## Change in volume per atom and distance to the site's neighbours: values for point defects in crystals that contain indium

Calculations with vdW-DF3-opt2 in Quantum ESPRESSO supplied the change in volume per atom and distance to the site's neighbours shown below for 8 point defects in crystals that contain indium.

| crystal | crystal structure | defect | change in volume (%) | mean distance to neighbours (Å) |
|---|---|---|---|---|
| In2CdO4 | spinel | 12.5% Ga | −2.307 | 2.05 |
| In2Ge2O7 | C2/m | Si-doped, cell of 33 atoms | −2.050 | 1.65 |
| InSe | P-6m2 | Ir-doped, cell of 32 atoms | −1.624 | 2.44 |
| AlInP2 | I-42d | Zn-doped, cell of 32 atoms | −1.548 | 2.39 |
| InSb | zinc blende | Na-doped, cell of 32 atoms | 0.487 | 2.91 |
| Sc3InN | Pm-3m | C-doped, cell of 40 atoms | 0.695 | 2.23 |
| CuInS2 | I-42d | As-doped, cell of 32 atoms | 0.770 | 2.47 |
| InAs | zinc blende | Te-doped, cell of 32 atoms | 2.119 | 2.83 |

The distance to the site's neighbours is largest for Na-doped InSb and smallest for Si-doped In2Ge2O7, the two values being 2.91 Å and 1.65 Å. Crystals with a larger distance to the site's neighbours tend to have a larger change in volume per atom as well, although the relation is not strict.

Compared with C-doped Sc3InN, Ir-doped InSe has the larger distance to the site's neighbours (2.44 Å against 2.23 Å) and yet the smaller change in volume per atom (−1.624 % against 0.695 %). Although the distance to the site's neighbours of Ir-doped InSe (2.44 Å) is close to that of As-doped CuInS2 (2.47 Å), the change in volume per atom is −1.624 % for the one and 0.770 % for the other.